# Table of band gaps for crystals that contain phosphorus

Calculations with PBE in VASP gave the band gaps of 10 crystals that contain phosphorus shown in the table. The calculations use structures previously relaxed with r2SCAN. The mean atomic mass listed for each crystal follows directly from its formula.

| crystal | band gap (eV) | mean atomic mass (u) |
|---|---|---|
| In3Sb2P (P3m1) | 0.00 | 103.16 |
| In4As2PN (I-4) | 0.00 | 81.76 |
| In5As2P2N (R3m) | 0.00 | 79.99 |
| InP (wurtzite) | 0.65 | 72.90 |
| AlIn7AsP7 (Pm) | 0.61 | 70.15 |
| CaCd2P2 (P-3m1) | 0.87 | 65.37 |
| Al4Sb2PN (R3m) | 0.00 | 49.55 |
| TaPO5 (C2/c) | 3.69 | 41.70 |
| Al4As2PN (I-4) | 0.91 | 37.84 |
| B3PN2 (Imm2) | 0.78 | 15.24 |

For the 5 entries that contain indium, the mean band gap is 0.25 eV. It is 1.25 eV for all other entries. The data show a general tendency for mean atomic mass to fall as band gap rises. InP departs from the tendency relative to Al4Sb2PN: band gap 0.65 eV against 0.00 eV, mean atomic mass 72.90 u against 49.55 u. Its mean atomic mass is thus higher although its band gap is larger. Likewise, TaPO5 (band gap 3.69 eV, mean atomic mass 41.70 u) and B3PN2 (band gap 0.78 eV, mean atomic mass 15.24 u) do not follow the tendency: TaPO5 has the larger band gap, but its mean atomic mass is higher.